### Table of density of states near the Fermi level and defect formation energy for tantalum vacancies

For 12 tantalum vacancies, the density of states near the Fermi level and defect formation energy were calculated with PBEsol, using VASP, and are collected in the table.

| crystal | crystal structure | defect | DOS within 0.4 eV of the Fermi level (states/eV per atom) | defect formation energy (eV) |
|---|---|---|---|---|
| Zr2Ta3 | R-3m | Ta vacancy (14-fold site), cell of 34 atoms | 1.28 | 2.554 |
| Ta2NbN3 | Pmm2 | Ta vacancy (site 3 of 3), cell of 23 atoms | 0.26 | 5.272 |
| Ta3CN2 | Pmm2 | Ta vacancy (site 1 of 4), cell of 23 atoms | 0.33 | 5.672 |
| Ta5NbN6 | P-6 | Ta vacancy (site 2 of 4), cell of 35 atoms | 0.20 | 4.239 |
| TaAgS3 | Cmcm | Ta vacancy, cell of 29 atoms | 0.32 | 5.636 |
| TaWN2 | P-6m2 | Ta vacancy, cell of 35 atoms | 0.29 | 0.016 |
| TiTa3Nb2C3 | Cm | Ta vacancy (site 3 of 3), cell of 26 atoms | 0.53 | 5.154 |
| TaC | I4/mmm | Ta vacancy, −1.6% biaxial strain in the (001) plane, cell of 31 atoms | 0.31 | 2.969 |
| Ta5Si3 | P6_3/mcm | Ta vacancy (8-fold site), cell of 31 atoms | 0.67 | 1.927 |
| TiTa2NbCo8 | P3m1 | Ta vacancy (next to 12 Co, 3 Nb and 1 Ti), cell of 35 atoms | 1.38 | 2.550 |
| TiTaSi4 | F222 | Ta vacancy, cell of 35 atoms | 0.33 | 3.611 |
| TaMoN2 | P-3m1 | Ta vacancy, cell of 35 atoms | 0.32 | 1.733 |

The defect formation energy ranges from 0.016 eV for the Ta vacancy in TaWN2 to 5.672 eV for the Ta vacancy in Ta3CN2. In these data, the density of states near the Fermi level gives no clear indication of the defect formation energy.